Calculated quantities: Debye temperature, elastic constant C44 and lattice parameter c. Set: 7 crystals of space group P-6. Method: PBEsol. Program: VASP 6.6.1.

```
crystal	elastic Debye temperature (K)	C44 (GPa)	c (Å)
Ca3Ag3BiP2	292.90	40	4.29
Ca3Ag3SbP2	324.18	44	4.26
Pd6SiGe2	295.15	92	3.45
Ta2MoN3	499.19	155	2.88
Ta2WN3	463.28	163	2.89
Ta2VN3	582.34	179	2.82
Ta2NbN3	579.52	196	2.90
```

The largest value of Debye temperature is found for Ta2VN3, the smallest for Ca3Ag3BiP2. The two values are 582.34 K and 292.90 K. Crystals with a higher elastic constant C44 mostly have a higher Debye temperature as well. Pd6SiGe2 and Ca3Ag3SbP2 deviate from this tendency. Pd6SiGe2 has the higher elastic constant C44 of the two (92 GPa against 44 GPa), yet its Debye temperature is lower than that of Ca3Ag3SbP2 (295.15 K against 324.18 K). The 4 crystals that contain tantalum have a mean Debye temperature of 531.08 K. The others have a mean of 304.08 K.